**Maximum zone-centre phonon frequencies without LO shift for crystals of three elements**

I calculated the maximum zone-centre phonon frequencies without LO shift for 8 crystals of three elements with PET-OMAD-S, using UPET 0.3.1, and list the results below. Note on the table: the mean atomic mass is taken from the formula and is not a calculated quantity.

| crystal | structure | mean atomic mass (u) | max. phonon at Γ, no LO shift (cm⁻¹) |
|---|---|---|---|
| Ge2PbC | P-6m2 | 91.1 | 615.7 |
| ScAsS2 | C2/c | 46.0 | 350.5 |
| PbSbS2 | P6_3/mmc | 98.3 | 320.7 |
| InPt2P | Pmn2_1 | 134.0 | 400.4 |
| KLi2Sb | Heusler | 43.7 | 248.0 |
| HfVN2 | P-6m2 | 64.4 | 676.4 |
| HfNb2C3 | C2/m | 66.7 | 675.4 |
| MgTlH3 | cubic perovskite | 46.3 | 1169.1 |

- MgTlH3 has the highest maximum zone-centre phonon frequency without LO shift in the table, at 1169.1 cm⁻¹, and KLi2Sb the lowest, at 248.0 cm⁻¹.
- For these crystals, mean atomic mass and maximum zone-centre phonon frequency without LO shift appear unrelated.
- ScAsS2 and MgTlH3 have nearly the same mean atomic mass (46.0 u and 46.3 u) but clearly different maximum zone-centre phonon frequency without LO shift (350.5 cm⁻¹ and 1169.1 cm⁻¹).